## Calculated band gaps for crystals that contain magnesium

For 9 crystals that contain magnesium, we calculated the band gaps with r2SCAN, using GPAW 26.7.0. The results are collected in the table that follows. The crystal structures used here had been relaxed beforehand with a different method, rev-vdW-DF2. The mean atomic mass was not computed in the calculations but derived from the formula.

| crystal | structure | band gap (eV) | mean atomic mass (u) |
|---|---|---|---|
| MgSiF6 | P4/mmm | 2.3 | 20.8 |
| MgGeO2 | P4/nmm | 1.2 | 32.2 |
| MgGeO2 | P4mm | 1.8 | 32.2 |
| MgGeO2 | Cm | 1.6 | 32.2 |
| MgGe3O4 | Amm2 | 1.6 | 38.3 |
| Mg2CdSnO4 | Pm | 0.8 | 43.0 |
| MgGeSn2O4 | Cm | 1.3 | 49.8 |
| MgSn3O4 | Amm2 | 1.3 | 55.6 |
| MgTl2C2 | P-3m1 | 0.0 | 91.4 |

As a rule of thumb, the band gap runs against the mean atomic mass here. A crystal whose mean atomic mass is higher mostly has a band gap that is smaller. The tendency does not hold everywhere. Compared with MgGeO2 (P4/nmm), MgGe3O4 has a higher mean atomic mass (38.3 u against 32.2 u) but a larger band gap (1.6 eV against 1.2 eV). The largest band gap belongs to MgSiF6 (2.3 eV), while MgTl2C2 has the smallest (0.0 eV).